### Poisson's ratio, volume per atom and longitudinal speed of sound computed for a set of crystals of space group Fm-3m

The table lists 8 crystals of space group Fm-3m with their Poisson's ratio, volume per atom and longitudinal speed of sound. We calculated these values with PBE, using CP2K 2026.2.

```
crystal    Poisson's ratio  volume per atom (Å³)  longitudinal speed of sound (km/s)
Ba6SnPbO2             0.21                34.630                                3.48
Sr6SnPbO2             0.17                28.608                                4.12
Cs2SrPbF6             0.29                23.459                                3.63
Ca6SnPbO2             0.17                23.390                                5.08
BaSrZr2O6             0.25                15.023                                6.96
Sr2ZrTiO6             0.25                13.438                                7.54
Sr2TiSnO6             0.24                13.223                                7.00
K2TaSbO6              0.20                13.151                                7.13
```

Crystals with a larger volume per atom tend to have a lower longitudinal speed of sound. The trend is not strict. Compare Sr6SnPbO2 with Cs2SrPbF6. The volume per atom is larger for Sr6SnPbO2 (28.608 Å³ against 23.459 Å³). The longitudinal speed of sound is higher for Sr6SnPbO2 (4.12 km/s against 3.63 km/s). Averaged over the 4 crystals that contain lead, the volume per atom is 27.522 Å³. The other crystals give a mean of 13.709 Å³. Ba6SnPbO2 has the largest volume per atom in the table, at 34.630 Å³. K2TaSbO6 has the smallest, at 13.151 Å³. Moving one element down its group gives Ca6SnPbO2 23.390 Å³, Sr6SnPbO2 28.608 Å³, Ba6SnPbO2 34.630 Å³. The volume per atom increases steadily.

Calculations with PBE typically give slightly too large volumes. This makes the densities slightly too low.